Mean nearest-neighbour distance, bulk modulus and shear modulus of crystals of space group Cmmm

For 7 crystals of space group Cmmm the calculated mean nearest-neighbour distance, bulk modulus and shear modulus are given below. The calculations used MACE-MPA-0 and were run in MACE. The mean atomic masses were worked out from the formulas alone.

```
crystal   mean nearest-neighbour distance (Å)  bulk modulus (GPa)  mean atomic mass (u)  shear modulus (GPa)
Ga3Ru5                                 2.6213              241.34                  89.3                 77.5
Ni3Pd                                  2.5752              197.17                  70.6                 87.3
Al4Ni3Pt                               2.5174              177.85                  59.9                 52.9
TaCr                                   2.6057              239.81                 116.5                 92.1
Ir3O8                                  1.9238              242.53                  64.1                 95.3
BaEuAl8                                2.8046               55.93                  50.5                 28.4
Hf3WO8                                 2.0931              198.23                  70.6                 73.6
```

Crystals with a higher shear modulus tend to have a higher bulk modulus as well, though not in every case. Ni3Pd and Ga3Ru5 go against this tendency. Ni3Pd has the higher shear modulus (87.3 GPa against 77.5 GPa), yet its bulk modulus is lower (197.17 GPa against 241.34 GPa). Ir3O8 has the highest bulk modulus here, at 242.53 GPa, and BaEuAl8 the lowest, at 55.93 GPa.